For 15 crystals that contain tantalum I calculated the density, volume per atom and formation energy with PBE, using SIESTA. The results are in the table below.

```
crystal,structure,density (g/cm³),volume per atom (Å³),formation energy (eV/atom)
Ta6AuSb,Pm-3,15.876,18.362,0.006
TaNbW2,C2/m,15.590,17.083,-0.058
Ta2Mo,P-3m1,14.582,17.380,-0.096
TaCo6W,P-6m2,12.639,11.798,-0.148
TaPtSi2,P4/mmm,12.070,14.865,-0.397
TaGaAs,C2,10.780,16.718,-0.187
TiTa2NbC4,Cm,10.384,11.008,-0.774
TaNbWP3,Amm2,9.797,15.555,-0.810
TaNb2V3N6,P-6,7.841,10.652,-1.329
TaNbAg2O6,R-3,7.786,12.489,-1.987
ScTaO4,P-4m2,7.428,10.802,-3.131
TaNbB2O8,I-4m2,6.458,9.074,-2.674
Ti3TaSi4,Pmmm,6.013,15.081,-0.463
Na3TaNb2O9,P-3m1,5.092,12.603,-2.607
Li2TaNbS6,R3,4.072,19.579,-1.037
```

Crystals with a higher formation energy mostly have a higher density as well, though not in every case. One exception is Ti3TaSi4: its formation energy is higher than that of TaNb2V3N6 (-0.463 eV/atom against -1.329 eV/atom), yet its density is lower (6.013 g/cm³ against 7.841 g/cm³). I also found Li2TaNbS6 and ScTaO4 going against it. With -1.037 eV/atom against -3.131 eV/atom, Li2TaNbS6 has a higher formation energy than ScTaO4, while its density of 4.072 g/cm³ is lower than that of ScTaO4, which is 7.428 g/cm³. The highest density in the table belongs to Ta6AuSb (15.876 g/cm³), the lowest to Li2TaNbS6 (4.072 g/cm³).

I can't tell from these calculations whether all of the crystals can be made. Some of them have so far only been described on paper.